The table lists the mean nearest-neighbour distance, surface energy, density of states near the Fermi level and work function of 11 films that contain tantalum, calculated with PBE in VASP 6.6.1.

| crystal | crystal structure | film | mean nearest-neighbour distance (Å) | surface energy (J/m²) | DOS within 0.2 eV of the Fermi level (states/eV per atom) | work function (eV) |
|---|---|---|---|---|---|---|
| TaNbN(100) | P4/nmm | 4.7 Å | 2.08 | 2.403 | 0.796 | 3.78 |
| TaNbSi2(010) | Amm2 | 4.9 Å | 2.59 | 2.092 | 0.734 | 4.04 |
| TaNbVC3(010) | Imm2 | 4.4 Å | 2.10 | 1.507 | 0.451 | 3.50 |
| TaNbTeC(100) | Imm2 | 9.6 Å | 2.32 | 0.774 | 0.507 | 4.25 |
| TaNbC2(10-10) | R-3m | 3.7 Å | 2.10 | 2.741 | 0.496 | 3.69 |
| TaAl2Ni(100) | I-4m2 | 5.7 Å | 2.61 | 1.945 | 0.736 | 4.30 |
| Ta2NbCN2(010) | Amm2 | 13.8 Å | 2.07 | 3.115 | 0.400 | 4.46 |
| TiTa2Si4Ge2(001) | C222 | 20.1 Å | 2.60 | 2.420 | 0.485 | 4.18 |
| ZrTa2Si6(001) | C222 | 20.1 Å | 2.60 | 2.325 | 0.385 | 4.12 |
| TaWSi4(100) | Cmmm | 9.2 Å | 2.59 | 2.218 | 0.537 | 4.25 |
| TaMo(010) | Cmmm | 14.0 Å | 2.75 | 2.521 | 0.789 | 4.64 |

No clear connection between the surface energy and the work function can be seen here. The highest surface energy belongs to Ta2NbCN2(010) (3.115 J/m²), the lowest surface energy to TaNbTeC(100) (0.774 J/m²).